Below are the maximum shift of a host atom, outward shift of the neighbours and defect formation energy of 9 point defects in crystals that contain gallium, all computed with PBEsol using the unnamed plane-wave code.

```
crystal    crystal structure                                             defect  max. shift of a host atom (Å)  mean outward shift of neighbours (Å)  defect formation energy (eV)
AlGa3Sb4                  Cm  Al-on-Ga antisite (site 4 of 4), cell of 32 atoms                           0.01                                 0.013                        -0.008
AlGa5P3N3               P3m1                Ga-on-Al antisite, cell of 48 atoms                           0.05                                 0.052                         1.477
ZnGaAgSe3                 Cm                Zn-on-Ga antisite, cell of 36 atoms                           0.06                                 0.006                         0.305
GaP              zinc blende                 Ga-on-P antisite, cell of 32 atoms                           0.06                                 0.063                         3.504
ZrTi2Ga4              I4/mmm                       Ti vacancy, cell of 27 atoms                           0.08                                -0.068                         2.279
GaIn3P4                 Amm2                 P-on-Ga antisite, cell of 32 atoms                           0.15                                 0.009                         2.358
GaSb             zinc blende                       Sb vacancy, cell of 31 atoms                           0.35                                -0.352                         2.996
GaInAs2                P-4m2         In vacancy (site 2 of 2), cell of 23 atoms                           0.48                                -0.389                         3.175
GaCuO2                Pna2_1          O vacancy (site 2 of 2), cell of 31 atoms                           0.84                                -0.227                         2.738
```

On the whole, the maximum shift of a host atom is smaller where the outward shift of the neighbours is larger. The Ga-on-P antisite in GaP and the Al-on-Ga antisite in AlGa3Sb4 are an exception. With 0.063 Å against 0.013 Å, the Ga-on-P antisite in GaP has the larger outward shift of the neighbours, yet its maximum shift of a host atom of 0.06 Å is larger than the 0.01 Å of the Al-on-Ga antisite in AlGa3Sb4. The O vacancy in GaCuO2 has the largest maximum shift of a host atom in the table, 0.84 Å, and the Al-on-Ga antisite in AlGa3Sb4 the smallest maximum shift of a host atom, 0.01 Å.

The energies given are for neutral defects whose atoms are exchanged with the pure elements.